Density of states near the Fermi level, mean nearest-neighbour distance and work function for films with (100) faces that contain rhodium

Here is what I got for 11 films with (100) faces that contain rhodium. The table lists their density of states near the Fermi level, mean nearest-neighbour distance and work function, all calculated with PBEsol in the unnamed plane-wave code.

| crystal | crystal structure | film | DOS within 0.2 eV of the Fermi level (states/eV per atom) | mean nearest-neighbour distance (Å) | work function (eV) |
|---|---|---|---|---|---|
| CoRh2Ru(100) | – | 8 Å, Ru at the surface | 1.527 | 2.5301 | 5.36 |
| CoNiRh2(100) | – | 8 Å, Ni at the surface | 1.530 | 2.4990 | 5.20 |
| CoRh(100) | C2/m | 4.2 Å | 1.145 | 2.4379 | 5.17 |
| VRh5Ir3(100) | – | 8 Å, Ir at the surface | 1.220 | 2.5667 | 5.00 |
| AlCoRh2(100) | – | 8 Å, Al at the surface | 1.124 | 2.5225 | 4.91 |
| Rh2Ru5(100) | C2/m | 13.2 Å | 1.211 | 2.5881 | 4.82 |
| VNi3Rh5(100) | – | 8 Å, Ni at the surface | 1.533 | 2.4593 | 4.61 |
| VRh8(100) | – | 8 Å, Rh at the surface | 1.213 | 2.5612 | 4.57 |
| ThRh2Si2(100) | I4/mmm | 4.1 Å | 0.886 | 2.4428 | 4.47 |
| YRh2Ge2(100) | I4/mmm | 4.1 Å | 0.783 | 2.4713 | 4.43 |
| LaRhSi3(100) | I4mm | 10.6 Å | 0.368 | 2.5004 | 3.93 |

Of all the entries, CoRh2Ru(100) comes out with the largest work function (5.36 eV), while the smallest work function belongs to LaRhSi3(100) (3.93 eV). The work function and the density of states near the Fermi level follow each other fairly well: a larger work function mostly means a higher density of states near the Fermi level, with some exceptions. It doesn't hold for every pair. For CoRh(100) I get a work function of 5.17 eV and a density of states near the Fermi level of 1.145 states/eV per atom, for VNi3Rh5(100) a work function of 4.61 eV and a density of states near the Fermi level of 1.533 states/eV per atom, so CoRh(100) has the larger work function but its density of states near the Fermi level is lower. Averaged over the 4 crystals that contain cobalt, the work function is 5.16 eV. For the rest it is 4.55 eV.